### Minimum direct gaps of crystals of space group P4/mbm

Take 8 crystals of space group P4/mbm. Their minimum direct gaps were worked out with HSE06@PBE in GPAW, and that is what the table shows. Before any of this, the structures had been relaxed with a different method, PBE. Keep in mind that the mean atomic mass is fixed by the formula and isn't calculated.

| crystal | mean atomic mass (u) | minimum direct gap (eV) |
|---|---|---|
| GaTlTeSe | 120.2 | 1.112 |
| NaNbO3 | 32.8 | 3.806 |
| Li2HCl | 12.6 | 4.079 |
| Sr2HfSnO6 | 56.8 | 4.309 |
| KSrI3 | 101.5 | 4.324 |
| Rb2HCl | 51.8 | 4.441 |
| K2HCl | 28.7 | 4.902 |
| KSrCl3 | 46.6 | 6.000 |

Sorting by minimum direct gap leaves the mean atomic masses scattered, so for this set there is no clear link between them.